### Calculated Young's modulus, longitudinal speed of sound and maximum zone-centre phonon frequency without LO shift of crystals of space group Cmmm

For 17 crystals of space group Cmmm, we calculated the Young's modulus, longitudinal speed of sound and maximum zone-centre phonon frequency without LO shift with PET-OMAD-S, using UPET, and the results are collected in the table below. The mean atomic mass in the table is not a calculated result, but follows directly from the chemical formula.

<table>
<tr><th>crystal</th><th>mean atomic mass (u)</th><th>Young's modulus (GPa)</th><th>longitudinal speed of sound (km/s)</th><th>max. phonon at Γ, no LO shift (cm⁻¹)</th></tr>
<tr><td>Mg2SnPbS4</td><td>62.84</td><td>73.9</td><td>4.57</td><td>271.1</td></tr>
<tr><td>Al6CuRu5</td><td>60.90</td><td>256.6</td><td>6.45</td><td>387.7</td></tr>
<tr><td>TaWSi2Ge2</td><td>94.37</td><td>317.1</td><td>5.77</td><td>350.6</td></tr>
<tr><td>Hf4C3O</td><td>95.75</td><td>370.2</td><td>5.71</td><td>666.0</td></tr>
<tr><td>Si3GeO8</td><td>23.74</td><td>452.4</td><td>10.38</td><td>887.6</td></tr>
<tr><td>W2MoO9</td><td>50.64</td><td>268.4</td><td>7.52</td><td>946.7</td></tr>
<tr><td>TiAl3</td><td>32.20</td><td>138.8</td><td>7.16</td><td>384.7</td></tr>
<tr><td>WSnO4</td><td>61.09</td><td>254.1</td><td>6.13</td><td>652.4</td></tr>
<tr><td>TaW3</td><td>183.12</td><td>260.6</td><td>4.56</td><td>204.1</td></tr>
<tr><td>HfNb2Si3</td><td>74.76</td><td>146.5</td><td>5.43</td><td>385.7</td></tr>
<tr><td>ScWO4</td><td>48.80</td><td>246.9</td><td>6.89</td><td>814.4</td></tr>
<tr><td>WMoO4</td><td>57.30</td><td>334.8</td><td>7.17</td><td>758.7</td></tr>
<tr><td>ReW2O9</td><td>58.16</td><td>280.3</td><td>7.16</td><td>929.8</td></tr>
<tr><td>SnSeO4</td><td>43.61</td><td>140.2</td><td>6.30</td><td>639.5</td></tr>
<tr><td>NbSi</td><td>60.50</td><td>176.5</td><td>6.32</td><td>395.7</td></tr>
<tr><td>WMo</td><td>139.90</td><td>282.8</td><td>5.30</td><td>238.6</td></tr>
<tr><td>WSi3O8</td><td>33.01</td><td>401.2</td><td>8.84</td><td>874.4</td></tr>
</table>

As a rule, though not without exceptions, a higher maximum zone-centre phonon frequency without LO shift goes along with a higher longitudinal speed of sound in this set. The trend does not hold for Hf4C3O and TiAl3. Although the maximum zone-centre phonon frequency without LO shift of Hf4C3O, 666.0 cm⁻¹, is higher than that of TiAl3, 384.7 cm⁻¹, its longitudinal speed of sound is lower, at 5.71 km/s against 7.16 km/s. For the 9 crystals that contain oxygen, the mean maximum zone-centre phonon frequency without LO shift comes to 796.6 cm⁻¹, against 327.3 cm⁻¹ for all others.